**Computed mean nearest-neighbour distance, elastic constant C13, maximum zone-centre phonon frequency without LO shift and elastic constant C12 for crystals that contain cadmium**

The mean nearest-neighbour distance, elastic constant C13, maximum zone-centre phonon frequency without LO shift and elastic constant C12 shown here for 10 crystals that contain cadmium come from MACE-MPA-0 calculations run in MACE.

| crystal | structure | mean nearest-neighbour distance (Å) | C13 (GPa) | max. phonon at Γ, no LO shift (cm⁻¹) | C12 (GPa) |
|---|---|---|---|---|---|
| TaCd2BiO6 | R-3 | 2.0906 | 94 | 698 | 122.4 |
| CaBe6CdS8 | P-42m | 2.2232 | 55 | 557 | 54.6 |
| MgCd3O4 | P3m1 | 2.1338 | 78 | 536 | 69.8 |
| BeCd5Se3S3 | P3m1 | 2.5002 | 33 | 530 | 37.8 |
| BaCaCd2O4 | P4/mmm | 2.3358 | 6 | 510 | 114.8 |
| MgCd4O5 | R-3m | 2.3202 | 92 | 461 | 92.9 |
| Zn5CdSeS5 | P3m1 | 2.3827 | 37 | 313 | 47.6 |
| Mg2CdSnS4 | P4/mmm | 2.6716 | 41 | 299 | 45.1 |
| MnCd2Cu | P4/mmm | 2.8142 | 76 | 183 | 56.6 |
| CdPb3Te4 | R-3m | 3.2055 | 30 | 129 | 32.9 |

There is a general tendency here: the elastic constant C12 is mostly lower where the mean nearest-neighbour distance is larger. Compare BaCaCd2O4 with CaBe6CdS8. Although the mean nearest-neighbour distance of BaCaCd2O4 is larger (2.3358 Å against 2.2232 Å), its elastic constant C12 is higher, at 114.8 GPa against 54.6 GPa. MnCd2Cu and BeCd5Se3S3 also go against the trend. MnCd2Cu has the larger mean nearest-neighbour distance (2.8142 Å against 2.5002 Å), yet its elastic constant C12 is higher (56.6 GPa against 37.8 GPa). TaCd2BiO6 comes out on top for elastic constant C12 with 122.4 GPa, while CdPb3Te4 sits at the bottom with 32.9 GPa.